VASP 6.6.1 calculations at the PBE+U level gave the volume per atom, formation energy and band gap on the k-point mesh of the 13 crystals that contain chromium listed here. Gaps under 0.1 eV are given as zero. Unlike the other columns, the mean atomic mass follows directly from the formula.

```
crystal      structure  mean atomic mass (u)  volume per atom (Å³)  formation energy (eV/atom)  gap on the k-point mesh (eV)
Li2NbCr3O8          Cc                  27.9                  10.6                      -2.575                          2.28
Na7Cr5O12         C2/m                  25.5                  10.9                      -2.125                          0.87
Cr2FeO4         I4_1md                  32.0                  11.1                      -2.175                          2.55
Cr3NiAg4O8        P2/m                  48.4                  11.7                      -1.358                          0.00
Y2TiCrO7        Cmc2_1                  35.4                  11.9                      -3.303                          1.07
LiSmCrO4            C2                  39.0                  12.1                      -2.702                          1.01
La3TiCr5O14       P321                  41.2                  13.4                      -2.826                          1.39
La2LuCr3O9      P6_3cm                  50.2                  13.7                      -2.997                          1.26
CrFeAgF6        P4_2nm                  36.6                  14.0                      -2.465                          2.06
Sr3CrO5         I4/mcm                  43.9                  15.4                      -2.813                          1.56
KCrTlO3           Cmcm                  57.2                  18.8                      -1.659                          1.02
CsCrTe2O6       P6_3mc                  53.6                  19.1                      -1.831                          2.75
RbCrTl2F6        Fm-3m                  66.0                  19.5                      -2.659                          3.42
```

The formation energy is highest for Cr3NiAg4O8 (-1.358 eV/atom) and lowest for Y2TiCrO7 (-3.303 eV/atom). The mean atomic mass does not follow the formation energy in any clear way here.